For each of 8 crystals that contain copper, the workflow calculated the net spin moment per atom, Fermi velocity and density of states near the Fermi level with PBE, using GPAW 26.7.0. The results are collected in the following table. A prior relaxation with PBEsol provided the crystal structures on which these calculations are based.

| crystal | structure | net moment per atom (μB) | mean Fermi velocity (×10⁵ m/s) | DOS within 0.2 eV of the Fermi level (states/eV per atom) |
|---|---|---|---|---|
| CoCu3 | Cu3Au type | 0.301 | 2.31 | 0.989 |
| CoNiCu | Imm2 | 0.753 | 2.39 | 1.139 |
| TiCu | CsCl type | 0.371 | 2.80 | 0.918 |
| CoCu3 | Pmmm | 0.374 | 3.09 | 0.831 |
| NiCu | R-3m | 0.000 | 3.55 | 0.843 |
| Nb2CoCu | P4/mmm | 0.430 | 3.61 | 0.739 |
| FeCuPt2 | P4/mmm | 0.990 | 3.71 | 0.739 |
| GaCoCu2 | Heusler | 0.164 | 3.83 | 0.750 |

As a broad tendency, the crystals with a higher density of states near the Fermi level are the ones with a lower Fermi velocity, though not in every case. The comparison between GaCoCu2 and Nb2CoCu departs from this pattern, since GaCoCu2 has the higher density of states near the Fermi level, 0.750 states/eV per atom against 0.739 states/eV per atom, while its Fermi velocity is higher, 3.83 ×10⁵ m/s against 3.61 ×10⁵ m/s.